Summary: maximum gap near the Fermi level and distance to the site's neighbours of point defects in crystals that contain iodine

I calculated the maximum gap near the Fermi level and distance to the site's neighbours of 13 point defects in crystals that contain iodine with rev-vdW-DF2, using VASP, and the values are collected below.

| crystal | crystal structure | defect | max. gap near the Fermi level (eV) | mean distance to neighbours (Å) |
|---|---|---|---|---|
| SbI3 | R-3 | Zn-doped, cell of 32 atoms | 1.99 | 2.869 |
| GeI2 | CdI2 type | Mg-doped, cell of 27 atoms | 1.98 | 2.941 |
| CdPb2I6 | P3m1 | Ag-doped, cell of 36 atoms | 1.89 | 3.014 |
| BiSI | Pnma | Pb-doped, cell of 24 atoms | 1.59 | 2.863 |
| SbSI | Pnma | Mg-doped, cell of 24 atoms | 1.55 | 2.545 |
| SbSeI | P2_1/c | Br-doped, cell of 36 atoms | 1.23 | 2.997 |
| BiSeI | Pnma | S-doped, cell of 24 atoms | 1.20 | 2.768 |
| PbI2 | P6_3mc | 25% Bi | 1.16 | 3.186 |
| BiIO | P4/nmm | Ge-doped, cell of 24 atoms | 0.86 | 2.012 |
| InI | Cmcm | Te-doped, cell of 24 atoms | 0.83 | 3.158 |
| IrTe6I3 | R-3c | Pt-doped, cell of 40 atoms | 0.71 | 2.734 |
| BiI | C2/m | Se-doped, cell of 24 atoms | 0.37 | 2.766 |
| La2GeI2 | R-3m | 7.14% Te | 0.33 | 3.136 |

In this table I see no clear relation between the maximum gap near the Fermi level and the distance to the site's neighbours. Taking the 4 crystals that contain bismuth separately, I get a mean distance to the site's neighbours of 2.602 Å. The other crystals average 2.953 Å. At the top of the range in distance to the site's neighbours is PbI2 with 25% Bi with 3.186 Å, at the bottom Ge-doped BiIO with 2.012 Å.